**Defect formation energy and density of states near the Fermi level of point defects in crystals that contain sodium**

The table lists defect formation energy and density of states near the Fermi level for 8 point defects in crystals that contain sodium, calculated with PBE in Quantum ESPRESSO 7.5.

```
crystal     crystal structure                                       defect  defect formation energy (eV)  DOS within 0.4 eV of the Fermi level (states/eV per atom)
Na2TaZnO4               P-6m2          Na-on-Zn antisite, cell of 32 atoms                          -1.5                                                      0.108
NaAg2             cubic Laves             O interstitial, cell of 25 atoms                          -0.7                                                      0.277
NaAu2             cubic Laves                 Au vacancy, cell of 23 atoms                           0.4                                                      0.262
NaCd3                   Fm-3m  Cd vacancy (next to 8 Cd), cell of 31 atoms                           0.9                                                      0.337
Ba6NaSc                 P-6m2            Sc interstitial, cell of 25 atoms                           1.3                                                      1.845
Na4PtRuSb4               C2/m                 Sb vacancy, cell of 29 atoms                           1.3                                                      0.512
NaBi                   P4/mmm            Bi interstitial, cell of 33 atoms                           1.9                                                      0.376
NaLiPt4                 F-43m          Pt-on-Li antisite, cell of 24 atoms                           2.7                                                      0.586
```

The highest density of states near the Fermi level in the table belongs to the Sc interstitial in Ba6NaSc (1.845 states/eV per atom), the lowest to the Na-on-Zn antisite in Na2TaZnO4 (0.108 states/eV per atom). On the whole, density of states near the Fermi level and defect formation energy rise together in this table: where the density of states near the Fermi level is higher, the defect formation energy is mostly higher too. The tendency does not hold for the Sc interstitial in Ba6NaSc and the Bi interstitial in NaBi. Although the density of states near the Fermi level of the Sc interstitial in Ba6NaSc is higher (1.845 states/eV per atom compared with 0.376 states/eV per atom), its defect formation energy of 1.3 eV is lower than the 1.9 eV of the Bi interstitial in NaBi. The defects are neutral, and their energies are for atoms exchanged with the pure elements.